Minimum direct gaps across crystals of space group P4/nmm that contain oxygen

The table lists the minimum direct gaps of 16 crystals of space group P4/nmm that contain oxygen, calculated with LDA in FLEUR. Before these calculations, the crystal structures were relaxed with PBE+D3(BJ). Mean atomic mass is set by the formula alone and is not a calculated quantity.

```
crystal	minimum direct gap (eV)	mean atomic mass (u)
LaBiTe2O	0.778	123.8
LaBiSe2O	0.799	104.4
LaBiS2O	0.815	85.6
LiInO2	1.213	38.4
CdSnO2	1.342	65.8
MgO	1.687	20.2
BiIO	1.729	117.3
MgSnO2	1.746	43.8
PbO	2.111	111.6
BiBrO	2.215	101.6
BiClO	2.833	86.8
LiLaSO	2.993	48.5
LaIO	3.061	93.9
LuIO	3.248	106.0
BaO	3.377	76.7
YIO	3.455	77.3
```

Here the minimum direct gap does not follow the mean atomic mass in any obvious way. In the series LaBiS2O 0.815 eV, LaBiSe2O 0.799 eV, LaBiTe2O 0.778 eV, each step down the group brings a drop in minimum direct gap.